Below are the density and mean nearest-neighbour distance of 11 crystals that contain silver. They come from HSE03 calculations in the unnamed code. The column for mean atomic mass is derived from the formula rather than calculated.

```
crystal,mean atomic mass (u),density (g/cm³),mean nearest-neighbour distance (Å)
In7Ag (P-6m2),114.0,7.4,3.27
InAg (Pmma),111.3,8.9,2.99
In3Ag5 (Amm2),110.5,9.3,2.95
CuAgSn (R-3m),96.7,8.2,2.63
AlAg (CsCl type),67.4,6.6,2.80
Al8NiAg7 (Pm-3m),64.4,6.7,2.69
Al2NiAg (Heusler),55.1,6.6,2.63
Al4Ni3Ag (Im-3m),49.0,6.3,2.56
AgCSN (R3m),41.5,2.9,1.55
CuAg2C3S3N3 (Cm),37.8,2.9,1.52
Cu2AgC3S3N3 (Cm),34.1,2.9,1.50
```

- The mean nearest-neighbour distance ranges from 1.50 Å for Cu2AgC3S3N3 to 3.27 Å for In7Ag.
- The mean nearest-neighbour distance largely follows the mean atomic mass. Crystals with a higher mean atomic mass mostly show a larger mean nearest-neighbour distance.
- An exception is CuAgSn. Its mean atomic mass of 96.7 u is higher than the 64.4 u of Al8NiAg7. Its mean nearest-neighbour distance of 2.63 Å is smaller than the 2.69 Å of Al8NiAg7.